Using CP2K with rev-vdW-DF2, I obtained the effective hole mass, lattice parameter a and effective electron mass of 6 crystals of space group P3m1 that contain sulfur, listed in the table below.

| crystal | hole mass (mₑ) | a (Å) | electron mass (mₑ) |
|---|---|---|---|
| HfTiS4 | 0.23 | 3.52 | 0.943 |
| Zn2Cd2SeS3 | 0.30 | 4.05 | 0.110 |
| GeBi3SbS7 | 0.32 | 4.01 | 0.219 |
| Al4Se3S | 0.44 | 3.73 | 0.788 |
| WMoSeS3 | 0.89 | 3.21 | 0.741 |
| Cd2Pb2SeS3 | 0.90 | 4.27 | 0.282 |

The smallest lattice parameter a in this set is that of WMoSeS3 (3.21 Å), and the largest is that of Cd2Pb2SeS3 (4.27 Å). Looking at the lattice parameters a and effective electron masses together, a larger lattice parameter a is mostly accompanied by a smaller effective electron mass. This does not hold for HfTiS4 and WMoSeS3. Although the lattice parameter a of HfTiS4 is larger (3.52 Å compared with 3.21 Å), its effective electron mass of 0.943 mₑ is larger than the 0.741 mₑ of WMoSeS3.